### Calculated surface energy and work function for films with (110) faces

Below are 11 films with (110) faces. For each, the surface energy and work function are given. The values come from PBEsol calculations in Quantum ESPRESSO.

```
crystal       crystal structure    film  surface energy (J/m²)  work function (eV)
BaGe2(110)             I4_1/amd   5.0 Å                    0.5               2.817
Al(110)                     fcc   9.9 Å                    1.2               4.014
HfAlPd(110)        half-Heusler  10.9 Å                    1.7               4.075
PbS(110)              rock salt  18.8 Å                    0.5               4.194
SiSn3(110)                I-42d  11.2 Å                    0.5               4.240
NiRuSi2(110)             P4/mmm   6.2 Å                    1.3               4.804
NiCu5(110)               P4/mmm   5.3 Å                    2.0               4.837
AlCo(110)             CsCl type   6.0 Å                    2.5               4.917
RuSi(110)             CsCl type  12.4 Å                    1.9               5.061
NiCu3(110)                 Pmmm   4.1 Å                    1.8               5.063
BAs(110)            zinc blende   5.1 Å                    1.7               5.507
```

BAs(110) has the largest work function in the table, 5.507 eV. BaGe2(110) has the smallest work function, 2.817 eV. There is a positive tendency. Where the surface energy is higher, the work function is mostly larger too. Compare NiCu5(110) and BAs(110). The surface energy of NiCu5(110) is higher: 2.0 J/m² against 1.7 J/m². But its work function is smaller: 4.837 eV against 5.507 eV. Al(110) is also an exception. Its surface energy is higher than that of PbS(110), 1.2 J/m² against 0.5 J/m². Yet its work function is smaller: 4.014 eV against 4.194 eV.